Results for crystals that contain cadmium: maximum zone-centre phonon frequency without LO shift, density and band gap

For 18 crystals that contain cadmium, we calculated maximum zone-centre phonon frequency without LO shift, density and band gap with PBEsol as implemented in the unnamed code, and the results are collected below.

| crystal | max. phonon at Γ, no LO shift (cm⁻¹) | density (g/cm³) | band gap (eV) |
|---|---|---|---|
| GaInCdO4 (Imma) | 626.51 | 6.8 | 1.130 |
| Ce2CdSnO6 (R3) | 613.26 | 6.8 | 0.689 |
| MgZnCd2O4 (Amm2) | 513.92 | 5.7 | 0.366 |
| CdCu2SiTe4 (I-42m) | 349.02 | 5.9 | 0.387 |
| Zn3Cd2SeS4 (R3m) | 335.34 | 4.8 | 1.141 |
| Y2CdS4 (spinel) | 332.20 | 4.0 | 0.975 |
| K2ZnCdP2 (P-6m2) | 329.05 | 3.4 | 0.216 |
| Zn2CdSe2S (P3m1) | 309.93 | 5.2 | 1.103 |
| SrCaCd4P4 (C2/m) | 292.58 | 5.2 | 0.806 |
| Cd2HgS3 (Imm2) | 290.22 | 5.8 | 0.453 |
| Mg2CdHgTe4 (P3m1) | 262.71 | 5.3 | 0.567 |
| CdCu2SnSe4 (I-42m) | 224.40 | 5.8 | 0.000 |
| CdAg2SnSe4 (I-42m) | 220.97 | 5.8 | 0.000 |
| Zn2CdTe3 (I-4m2) | 184.15 | 5.8 | 0.946 |
| CdAg2SnTe4 (I-42m) | 179.00 | 6.1 | 0.000 |
| K2ZnCdBi2 (P-6m2) | 161.73 | 5.4 | 0.000 |
| HgCdTe2 (P3m1) | 142.61 | 6.9 | 0.000 |
| La2CdCu (P4/mmm) | 112.45 | 7.3 | 0.000 |

The highest maximum zone-centre phonon frequency without LO shift in the table belongs to GaInCdO4 (626.51 cm⁻¹), the lowest to La2CdCu (112.45 cm⁻¹). If you compare crystals two at a time, the one with the higher maximum zone-centre phonon frequency without LO shift mostly also has the larger band gap. The tendency does not hold for K2ZnCdP2 compared with Zn2CdTe3. Although the maximum zone-centre phonon frequency without LO shift of K2ZnCdP2 is higher, at 329.05 cm⁻¹ against 184.15 cm⁻¹, its band gap of 0.216 eV is smaller than the 0.946 eV of Zn2CdTe3. A further counterexample: MgZnCd2O4 has a higher maximum zone-centre phonon frequency without LO shift than Zn2CdSe2S, 513.92 cm⁻¹ compared with 309.93 cm⁻¹, and still its band gap (0.366 eV) is smaller than that of Zn2CdSe2S (1.103 eV). With maximum zone-centre phonon frequencies without LO shift of 332.20 cm⁻¹ and 329.05 cm⁻¹, Y2CdS4 and K2ZnCdP2 are almost alike in this respect, yet their band gaps differ clearly (0.975 eV and 0.216 eV). A mean maximum zone-centre phonon frequency without LO shift of 584.56 cm⁻¹ holds for the 3 crystals that contain oxygen, while the rest average 248.42 cm⁻¹.